### Calculated defect formation energy, maximum shift of a host atom and outward shift of the neighbours of molybdenum vacancies

Each row of the table is one of 9 molybdenum vacancies. The columns give the defect formation energy, maximum shift of a host atom and outward shift of the neighbours. These are results of SevenNet-l3i5 calculations in SevenNet.

| crystal | crystal structure | defect | defect formation energy (eV) | max. shift of a host atom (Å) | mean outward shift of neighbours (Å) |
|---|---|---|---|---|---|
| WMoSi4 | Cmmm | Mo vacancy, cell of 35 atoms | 3.116 | 0.04 | 0.007 |
| GaMo4S8 | F-43m | Mo vacancy, cell of 25 atoms | 3.007 | 0.16 | -0.004 |
| Mo3Te2S4 | – | Mo vacancy (next to 3 S and 3 Te), sheet, cell of 26 atoms | 2.898 | 0.22 | -0.075 |
| Mo4Te4SeS3 | – | Mo vacancy (next to 2 S, 1 Se and 3 Te), sheet, cell of 35 atoms | 2.595 | 0.11 | -0.061 |
| NbMo2 | CdI2 type | Mo vacancy, cell of 26 atoms | 2.502 | 0.11 | -0.057 |
| HfMo2 | cubic Laves | Mo vacancy, cell of 23 atoms | 1.673 | 0.10 | -0.098 |
| W2Mo3N5 | P-6m2 | Mo vacancy (site 1 of 2), cell of 39 atoms | 0.249 | 0.26 | 0.040 |
| MoP | WC type | Mo vacancy, cell of 35 atoms | -0.326 | 0.12 | -0.003 |
| MoAs | P6_3/mmc | Mo vacancy (site 2 of 2), cell of 31 atoms | -0.394 | 0.13 | -0.127 |

The Mo vacancy in W2Mo3N5 has the largest maximum shift of a host atom, with 0.26 Å. The Mo vacancy in WMoSi4 has the smallest, with 0.04 Å. For these crystals, knowing the defect formation energy does not help to guess the maximum shift of a host atom.

We consider neutral defects only. The defect energies refer to exchange of atoms with the pure elements.